The table below contains 10 crystals that contain silicon, together with their density and band gap as calculated in VASP with r2SCAN.

\begin{tabular}{lrr}
\hline
crystal & density (g/cm³) & band gap (eV) \\
\hline
ZrTaSi (Ima2) & 9.5 & 0.00 \\
SiGeS3O (P1) & 2.8 & 3.18 \\
SiGe2 (Imma) & 4.4 & 0.62 \\
HfSi3Ge2N8 (Pm) & 5.2 & 3.09 \\
ZrTi2NbSi8 (Pmm2) & 4.7 & 0.00 \\
Si2Ge3Sn (Cm) & 4.6 & 0.41 \\
NbWSi3Ge (Cm) & 8.3 & 0.00 \\
Zr2HfWSi4 (Pm) & 8.3 & 0.00 \\
Ni2AgSi (Heusler) & 8.6 & 0.00 \\
Na2ZnSiO4 (C222\_1) & 3.3 & 3.84 \\
\hline
\end{tabular}

The mean band gap is 0.00 eV for the 3 crystals that contain zirconium and 1.59 eV for the others. The table shows a tendency for the band gap to be smaller in crystals whose density is higher. The tendency does not hold for every pair. For HfSi3Ge2N8, the density is higher than for Si2Ge3Sn (5.2 g/cm³ and 4.6 g/cm³), but the band gap is larger (3.09 eV and 0.41 eV).